Calculated formation energy, volume per atom and band gap of crystals of space group I-42m

Below are 10 crystals of space group I-42m with their formation energy, volume per atom and band gap, all calculated with PBEsol using VASP.

| crystal | formation energy (eV/atom) | volume per atom (Å³) | band gap (eV) |
|---|---|---|---|
| ZrNb2SnO8 | −2.5497 | 10.8 | 0.0 |
| NaScRu2O6 | −1.6739 | 10.9 | 0.0 |
| SrMgTi2O6 | −3.0613 | 10.9 | 2.2 |
| Nb3P | −0.6767 | 16.1 | 0.0 |
| Li3SbS4 | −0.8454 | 21.4 | 2.1 |
| Zn2InAgS4 | −0.6086 | 21.4 | 1.0 |
| Zn2InAgSe4 | −0.5059 | 24.7 | 0.4 |
| Ga4Bi2SbP | −0.0565 | 27.6 | 0.0 |
| Zn2InAgTe4 | −0.3029 | 30.4 | 0.6 |
| Cs2GaInSe4 | −0.9048 | 31.3 | 1.9 |

Ga4Bi2SbP has the highest formation energy in the table, −0.0565 eV/atom. SrMgTi2O6 has the lowest formation energy, −3.0613 eV/atom. Crystals with a higher formation energy mostly have a larger volume per atom.

Zn2InAgS4 breaks this tendency: its formation energy is higher than that of Cs2GaInSe4 (−0.6086 eV/atom against −0.9048 eV/atom), yet its volume per atom is smaller (21.4 Å³ against 31.3 Å³). The formation energy grows at every step along Zn2InAgS4 −0.6086 eV/atom, Zn2InAgSe4 −0.5059 eV/atom, Zn2InAgTe4 −0.3029 eV/atom, where one element moves down its group.